Below you will find 12 crystals that contain cobalt, together with their densities of states near the Fermi level. These numbers were calculated using SIESTA and LDA. Before these calculations, the crystal structures were relaxed with a different method, PBE. Bear in mind that the mean atomic mass needs no calculation of this kind, since it comes straight from the formula.

| crystal | structure | DOS within 0.2 eV of the Fermi level (states/eV per atom) | mean atomic mass (u) |
|---|---|---|---|
| CoCu2Pt | Cmmm | 1.24 | 95.3 |
| CoPtSi2 | P2_1/m | 0.21 | 77.5 |
| CrCoAs | P-62m | 1.18 | 62.0 |
| CoNiPt2Si4 | Pm | 0.29 | 77.5 |
| CoRh | P4/mmm | 1.32 | 80.9 |
| Co2NiSi6 | I4/mmm | 0.26 | 38.3 |
| FeCo7 | Pmm2 | 1.04 | 58.5 |
| CoNiRuSi6 | P3m1 | 0.39 | 43.0 |
| Co2Pd | CdI2 type | 0.92 | 74.8 |
| CoNi2Cu | Cmmm | 1.35 | 60.0 |
| Co7W | Pmm2 | 1.12 | 74.5 |
| CoNi2Ge6 | P-3m1 | 0.38 | 68.0 |

Sorting the table by mean atomic mass does not put the density of states near the Fermi level into any recognisable order. Of the crystals in the table, CoNi2Cu has the highest density of states near the Fermi level, at 1.35 states/eV per atom, and CoPtSi2 has the lowest, at 0.21 states/eV per atom.